This table holds the elastic constant C13, elastic constant C12 and mean nearest-neighbour distance of 9 crystals of four elements. The numbers come from SevenNet-l3i5 calculations run in SevenNet.

| crystal | structure | C13 (GPa) | C12 (GPa) | mean nearest-neighbour distance (Å) |
|---|---|---|---|---|
| Fe3NiPtIr | P4mm | 127 | 283.6 | 2.468 |
| Zr2SiGeO8 | I-4 | 145 | 178.6 | 1.803 |
| Si3GeSn2C4 | R3m | 92 | 86.8 | 2.013 |
| Al4CoNiRu2 | I4/mmm | 145 | 157.3 | 2.550 |
| SrLi4CS | P-6m2 | 12 | 91.2 | 2.300 |
| Sr3Fe2CoO6 | P4/mmm | 41 | 112.2 | 2.182 |
| NiCuIrRu | P4mm | 211 | 181.7 | 2.543 |
| In6Sb3As2P | P31m | 29 | 33.1 | 2.689 |
| RbLaHf2O6 | P4/mmm | 96 | 77.4 | 2.230 |

As a rule, a higher elastic constant C12 comes with a higher elastic constant C13. There may be exceptions. Take SrLi4CS and RbLaHf2O6. The elastic constant C12 of SrLi4CS is higher (91.2 GPa vs. 77.4 GPa), but its elastic constant C13 is lower (12 GPa vs. 96 GPa). This goes against the trend. Take the 3 crystals that contain nickel. On average, their elastic constant C12 is 207.5 GPa. The other crystals average 96.5 GPa. Fe3NiPtIr has the highest elastic constant C12 in the table, with 283.6 GPa. In6Sb3As2P has the lowest elastic constant C12, with 33.1 GPa.